Minimum direct gap and surface energy for films with (11-20) faces

For 9 films with (11-20) faces, the table gives the minimum direct gap and surface energy, as calculated with PBEsol in VASP 6.6.1.

| crystal | crystal structure | film | minimum direct gap (eV) | surface energy (J/m²) |
|---|---|---|---|---|
| Cu2AsBr(11-20) | P3m1 | 7.1 Å | 0.5 | 0.0 |
| Al2PN(11-20) | R3m | 5.2 Å | 0.8 | 0.9 |
| TiSiC2(11-20) | R3m | 7.9 Å | 0.8 | 2.1 |
| ZnCd3Se4(11-20) | P3m1 | 10.5 Å | 1.5 | 0.3 |
| AlInAs2(11-20) | P3m1 | 8.3 Å | 1.5 | 0.6 |
| Zn4CdTe5(11-20) | R3m | 8.7 Å | 1.7 | 0.3 |
| ZnCdSe2(11-20) | P3m1 | 8.3 Å | 1.8 | 0.3 |
| Sc2SeSO(11-20) | P6_3mc | 3.6 Å | 1.9 | 0.7 |
| GaBiO3(11-20) | R3c | 11.0 Å | 2.4 | 1.0 |

Minimum direct gap: maximum 2.4 eV (GaBiO3(11-20)), minimum 0.5 eV (Cu2AsBr(11-20)). The surface energy does not follow the minimum direct gap in any clear way.